The table lists maximum shift of a host atom, maximum gap near the Fermi level and outward shift of the neighbours for 10 point defects in crystals that contain oxygen. All values were calculated with PBEsol in the unnamed plane-wave code.

| crystal | crystal structure | defect | max. shift of a host atom (Å) | max. gap near the Fermi level (eV) | mean outward shift of neighbours (Å) |
|---|---|---|---|---|---|
| HfO2 | Pca2_1 | O vacancy (3-fold site), cell of 23 atoms | 0.07 | 2.6 | 0.0 |
| Ca2PtO4 | Pbam | O vacancy (next to 4 Ca and 1 Pt), cell of 27 atoms | 0.23 | 1.0 | 0.0 |
| Zn3AlInO6 | R3m | O vacancy (site 4 of 6), cell of 32 atoms | 0.03 | 0.3 | 0.0 |
| ZrHfSi2O8 | I-4m2 | Si vacancy (site 2 of 2), cell of 47 atoms | 0.09 | 4.0 | 0.1 |
| YAlO3 | Imma | O vacancy (5-fold site), cell of 39 atoms | 0.04 | 2.6 | 0.0 |
| ZrHf2TiO8 | I-4 | Hf-on-Ti antisite, cell of 48 atoms | 0.14 | 3.4 | 0.1 |
| CdSO4 | Pmn2_1 | S-on-Cd antisite, cell of 24 atoms | 0.26 | 1.1 | 0.0 |
| NbAlO4 | Pbcn | O vacancy (next to 1 Al and 2 Nb), cell of 47 atoms | 0.20 | 2.6 | 0.1 |
| K3NbO8 | I-42m | K vacancy (12-fold site), cell of 23 atoms | 0.12 | 2.6 | 0.1 |
| ZnIn2O4 | spinel | Zn-on-In antisite, cell of 28 atoms | 0.09 | 1.0 | −0.1 |

Crystals with a larger maximum gap near the Fermi level mostly have a larger outward shift of the neighbours as well. The tendency does not hold for the Zn-on-In antisite in ZnIn2O4 and the O vacancy in Zn3AlInO6. The maximum gap near the Fermi level is 1.0 eV for the Zn-on-In antisite in ZnIn2O4 and 0.3 eV for the O vacancy in Zn3AlInO6. The outward shift of the neighbours is −0.1 Å for the Zn-on-In antisite in ZnIn2O4 and 0.0 Å for the O vacancy in Zn3AlInO6, so smaller for the Zn-on-In antisite in ZnIn2O4. The largest maximum gap near the Fermi level in the table belongs to the Si vacancy in ZrHfSi2O8. The smallest belongs to the O vacancy in Zn3AlInO6.